## Band gap, density and mean nearest-neighbour distance for a set of crystals of space group P4/mmm that contain fluorine

This table covers 7 crystals of space group P4/mmm that contain fluorine. The columns give band gap, density and mean nearest-neighbour distance, calculated with PBE+D4 using CP2K.

| crystal | band gap (eV) | density (g/cm³) | mean nearest-neighbour distance (Å) |
|---|---|---|---|
| Rb2SrZnF6 | 4.49 | 3.92 | 2.3293 |
| Na4SrSe2F2 | 1.23 | 2.49 | 2.5265 |
| K2NaBiF6 | 3.32 | 3.60 | 2.3696 |
| Na4SrTe2F2 | 0.57 | 2.80 | 2.6338 |
| Rb2MgZnF6 | 4.41 | 4.31 | 2.2468 |
| Rb2NaBiF6 | 3.27 | 4.26 | 2.3969 |
| CaF2 | 5.00 | 3.05 | 2.4095 |

The mean nearest-neighbour distance ranges from 2.2468 Å for Rb2MgZnF6 to 2.6338 Å for Na4SrTe2F2. Sorting by the density roughly sorts the crystals by the mean nearest-neighbour distance in reverse. Na4SrTe2F2 and Na4SrSe2F2 go against the tendency. The density is higher for Na4SrTe2F2, at 2.80 g/cm³ against 2.49 g/cm³. Its mean nearest-neighbour distance is still larger, at 2.6338 Å against 2.5265 Å.